### Comparing volume per atom and density across crystals of two elements

The table below lists the volume per atom and density of 8 crystals of two elements, and every value in it was calculated with CHGNet 0.3.0 in the chgnet package.

```
crystal	volume per atom (Å³)	density (g/cm³)
BaAg5 (P6/mmm)	23.6	7.92
Pt3Sn (Cu3Au type)	16.8	17.44
Al2Se3 (R-3c)	21.3	4.54
ZnS (rock salt)	16.7	4.84
Ba3P4 (Fdd2)	31.2	4.08
Tb3Al (Cu3Au type)	27.4	7.63
TiSi (I-4m2)	16.2	3.89
TaRu (CsCl type)	16.1	14.58
```

For these crystals, the density varies without any clear link to the volume per atom. A useful rule to keep in mind is that density equals the mean atomic mass over the volume per atom. Taking the mass in u and the volume in Å³, we then multiply by 1.6605 to obtain g/cm³.